This table covers 13 crystals of three elements. The columns give bulk modulus and minimum optical phonon frequency, calculated with PBE in VASP 6.6.1.

```
crystal	structure	bulk modulus (GPa)	min. optical phonon at Γ (cm⁻¹)
KMnS2	C2/c	23	52.39
GaCo2As	P2_1	142	116.97
NaCuI2	P4/mmm	26	-79.59
CaCd2As2	P-3m1	50	63.58
Si8GeC	Imm2	96	75.44
TiNbAl6	Cmmm	117	161.58
Ti4SeS7	R3m	44	43.57
HfGeO4	P2_1/c	204	65.08
Mg2AsI	R3m	16	41.90
YIn4N5	I4/m	155	127.36
RuAsP	Pmn2_1	168	129.25
Mg4TeSe3	P-43m	42	69.48
BaCd2P2	P-3m1	51	67.26
```

HfGeO4 has the highest bulk modulus in the table, 204 GPa. The lowest bulk modulus belongs to Mg2AsI, with 16 GPa. A higher bulk modulus mostly goes with a higher minimum optical phonon frequency. HfGeO4 and TiNbAl6 break the trend. The bulk modulus is higher for HfGeO4 (204 GPa) than for TiNbAl6 (117 GPa). The minimum optical phonon frequency is lower for HfGeO4 (65.08 cm⁻¹) than for TiNbAl6 (161.58 cm⁻¹).

The table gives the phonon frequencies. Imaginary frequencies are written as negative numbers. Where one occurs, the structure is not stable as given.